## Lattice parameter c, density and volume per atom of crystals of space group Pmma

Here are 6 crystals of space group Pmma with their lattice parameter c, density and volume per atom. The values were calculated with PBE+D3(BJ), using VASP. The mean atomic mass is fixed by the formula, so it is not something the calculations produced.

```
crystal   c (Å)  density (g/cm³)  volume per atom (Å³)  mean atomic mass (u)
WMoSe6   6.0357             4.88                 32.08                    94
WMoSe4   5.6826             8.32                 19.81                    99
TiMoSe4  5.8614             6.30                 20.20                    77
S        3.9153             2.89                 18.39                    32
GeSn     6.1946             5.43                 29.26                    96
Se       4.0056             5.94                 22.07                    79
```

Of the crystals in the table, GeSn has the largest lattice parameter c (6.1946 Å) and S the smallest lattice parameter c (3.9153 Å). There is a tendency for a larger volume per atom to go with a larger lattice parameter c. It is a tendency, not a strict rule. An example that does not fit is WMoSe6, whose volume per atom of 32.08 Å³ is larger than the 29.26 Å³ of GeSn, while its lattice parameter c, at 6.0357 Å, is smaller than the 6.1946 Å of GeSn.